# Table of band gaps for crystals of space group R3m

For 9 crystals of space group R3m, the table gives the band gaps. The values come from calculations with rSCAN, carried out in GPAW 26.7.0. Before these calculations, the structures were relaxed with rev-vdW-DF2. The mean atomic mass is not a result of the calculations. It follows directly from the formula.

```
crystal    mean atomic mass (u)  band gap (eV)
BiSbTe2Se                132.98            0.2
GePbAs2                  107.42            0.0
HgSnS2                    95.86            0.6
GeSe                      75.80            0.5
Ga2PI                     74.33            0.7
ZnSnSeS                   73.78            1.1
Ga2PBr                    62.58            1.5
Ga2PCl                    51.47            1.9
Ga2PF                     47.35            1.3
```

The band gap ranges from 0.0 eV for GePbAs2 to 1.9 eV for Ga2PCl. On the whole, the crystals with the larger band gap are those with the lower mean atomic mass. The tendency does not hold for BiSbTe2Se and GePbAs2. Although the band gap is larger for BiSbTe2Se, at 0.2 eV compared with 0.0 eV, its mean atomic mass of 132.98 u is higher than the 107.42 u of GePbAs2. The series Ga2PF 1.3 eV, Ga2PCl 1.9 eV, Ga2PBr 1.5 eV, Ga2PI 0.7 eV replaces one element by its heavier homologues. The band gap shows no steady trend along it. Of the crystals in the table, 4 contain gallium. Their band gap averages 1.4 eV, against 0.5 eV for the others.